This memo collects calculated density, mean nearest-neighbour distance and formation energy for 8 crystals that contain sulfur. The calculations were run with HSE06 in VASP. The mean atomic mass in the table is not a result of the calculations. It follows directly from the formula.

```json
[
  {"crystal": "AlCuSeS", "structure": "I2_12_12_1", "density (g/cm³)": 4.1, "mean nearest-neighbour distance (Å)": 2.318, "mean atomic mass (u)": 50.39, "formation energy (eV/atom)": -0.89},
  {"crystal": "ZnBeGaCuS4", "structure": "I-4", "density (g/cm³)": 3.9, "mean nearest-neighbour distance (Å)": 2.193, "mean atomic mass (u)": 41.99, "formation energy (eV/atom)": -0.88},
  {"crystal": "Al3GaTe2Se2S2", "structure": "P1", "density (g/cm³)": 3.8, "mean nearest-neighbour distance (Å)": 2.373, "mean atomic mass (u)": 62.79, "formation energy (eV/atom)": -0.86},
  {"crystal": "AgHgSCl", "structure": "Pmma", "density (g/cm³)": 5.8, "mean nearest-neighbour distance (Å)": 2.497, "mean atomic mass (u)": 93.99, "formation energy (eV/atom)": -0.45},
  {"crystal": "Al3GaTe2S4", "structure": "Cm", "density (g/cm³)": 3.4, "mean nearest-neighbour distance (Å)": 2.337, "mean atomic mass (u)": 53.41, "formation energy (eV/atom)": -0.92},
  {"crystal": "Ga2TeS2", "structure": "I4_1md", "density (g/cm³)": 4.2, "mean nearest-neighbour distance (Å)": 2.350, "mean atomic mass (u)": 66.23, "formation energy (eV/atom)": -0.68},
  {"crystal": "MgSn2SeS2", "structure": "I4/mmm", "density (g/cm³)": 4.7, "mean nearest-neighbour distance (Å)": 2.659, "mean atomic mass (u)": 67.47, "formation energy (eV/atom)": -0.69},
  {"crystal": "GaInS3", "structure": "Cc", "density (g/cm³)": 3.7, "mean nearest-neighbour distance (Å)": 2.287, "mean atomic mass (u)": 56.14, "formation energy (eV/atom)": -0.70}
]
```

The density ranges from 3.4 g/cm³ for Al3GaTe2S4 to 5.8 g/cm³ for AgHgSCl. In most cases, a higher formation energy goes together with a higher density. One exception: GaInS3 has a higher formation energy than AlCuSeS (−0.70 eV/atom against −0.89 eV/atom), while the density of GaInS3 is lower (3.7 g/cm³ against 4.1 g/cm³).

It should be kept in mind that some of these crystals exist only on paper. Calculations like these cannot show whether they can be made.